Single layers that contain selenium: electron affinity and band gap

Calculated with r2SCAN+rVV10 in VASP: electron affinity and band gap for 13 single layers that contain selenium. Relaxation of the structures was done earlier, with PBE.

| crystal | electron affinity (eV) | band gap (eV) |
|---|---|---|
| Ge4Te3Se | 3.44 | 0.939 |
| WMoSe4 | 3.89 | 1.573 |
| MoSe2 | 4.02 | 1.546 |
| Mo3Se4S2 | 4.11 | 1.613 |
| Mo3Se2S4 | 4.23 | 1.692 |
| ScBiSb2Te4Se2 | 4.35 | 1.103 |
| BiSbTe2Se | 4.50 | 0.896 |
| ScSbTe2Se | 4.67 | 0.666 |
| HfSe2 | 4.96 | 0.967 |
| BiSb3Se6 | 4.99 | 0.798 |
| Hf2Se3S | 5.05 | 1.003 |
| ZrHfTiSe6 | 5.32 | 0.422 |
| ZrHfSnSe6 | 5.77 | 0.412 |

Electron affinity tends to be smaller where band gap is larger. One exception: the band gap of Mo3Se2S4 is larger than that of Ge4Te3Se, 1.692 eV against 0.939 eV, yet its electron affinity, 4.23 eV, is larger than 3.44 eV. A further exception is Hf2Se3S versus BiSbTe2Se. Despite the larger band gap of Hf2Se3S, 1.003 eV against 0.896 eV, its electron affinity is larger, 5.05 eV against 4.50 eV. Of all entries, ZrHfSnSe6 has the largest electron affinity, 5.77 eV, and Ge4Te3Se the smallest electron affinity, 3.44 eV.